## Calculated formation energy, mean nearest-neighbour distance and maximum atomic spin moment of crystals of three elements

For 6 crystals of three elements, the formation energy, mean nearest-neighbour distance and maximum atomic spin moment were calculated with PBEsol, using Quantum ESPRESSO. The table collects the results.

| crystal | structure | formation energy (eV/atom) | mean nearest-neighbour distance (Å) | max. spin moment of an atom (μB) |
|---|---|---|---|---|
| MgMn3Te4 | P-4m2 | -0.176 | 2.6856 | 4.059 |
| Mn3AlNi4 | Im-3m | -0.143 | 2.4825 | 3.329 |
| Fe2SiSn | P-6m2 | -0.116 | 2.4443 | 1.399 |
| AlFe3O6 | R3 | -1.752 | 1.8927 | 3.486 |
| CuCrO2 | R-3m | -1.436 | 1.8686 | 2.390 |
| Ti3VO8 | Cm | -2.965 | 1.8318 | 0.614 |

The largest maximum atomic spin moment belongs to MgMn3Te4 (4.059 μB), the smallest maximum atomic spin moment to Ti3VO8 (0.614 μB). The mean nearest-neighbour distance and the maximum atomic spin moment tend to rise together: a larger mean nearest-neighbour distance usually comes with a larger maximum atomic spin moment. The tendency does not hold for Mn3AlNi4 and AlFe3O6. The mean nearest-neighbour distance of Mn3AlNi4 is larger (2.4825 Å against 1.8927 Å), but its maximum atomic spin moment is smaller (3.329 μB against 3.486 μB).